Table of density and mean nearest-neighbour distance for crystals of space group P6_3/mcm

The table below lists the density and mean nearest-neighbour distance of 15 crystals of space group P6_3/mcm, as calculated with PBEsol in Quantum ESPRESSO. The mean atomic mass given in the table was not a result of the calculations but followed from the chemical formula.

```
crystal,mean atomic mass (u),density (g/cm³),mean nearest-neighbour distance (Å)
Ta5N6,89.89,13.75,2.134
Hf5CuSn3,145.79,12.15,2.785
Hf5Si3,122.09,11.24,2.696
Hf3Ti2Ge3,106.14,10.25,2.682
Zr5CuSn3,97.31,7.88,2.811
Nb5N6,49.87,7.61,2.138
Nb5Si3,68.60,7.15,2.594
Nb5C6,48.78,6.91,2.193
Mn5Si3,44.87,6.85,2.280
La5Sn3Cl,120.68,6.76,3.172
Nb5P6,59.12,5.99,2.484
Zr5Si3,67.55,5.98,2.727
Y5Ge3,82.80,5.66,2.933
Ti5Si3,40.45,4.47,2.544
K2CO3,23.03,2.60,1.776
```

The mean atomic mass and the mean nearest-neighbour distance generally rose together: a higher mean atomic mass mostly went with a larger mean nearest-neighbour distance. Compared with Ti5Si3, Ta5N6 had a higher mean atomic mass, 89.89 u against 40.45 u, and yet a smaller mean nearest-neighbour distance, 2.134 Å against 2.544 Å, contrary to the tendency. In the comparison of Hf5Si3 with Y5Ge3, the tendency did not hold either. Hf5Si3 reached the higher mean atomic mass of the two (122.09 u versus 82.80 u), yet its mean nearest-neighbour distance (2.696 Å) was smaller than that of Y5Ge3 (2.933 Å). Along the series Ti5Si3 2.544 Å, Zr5Si3 2.727 Å, Hf5Si3 2.696 Å, steps down the group did not all move the mean nearest-neighbour distance in the same direction.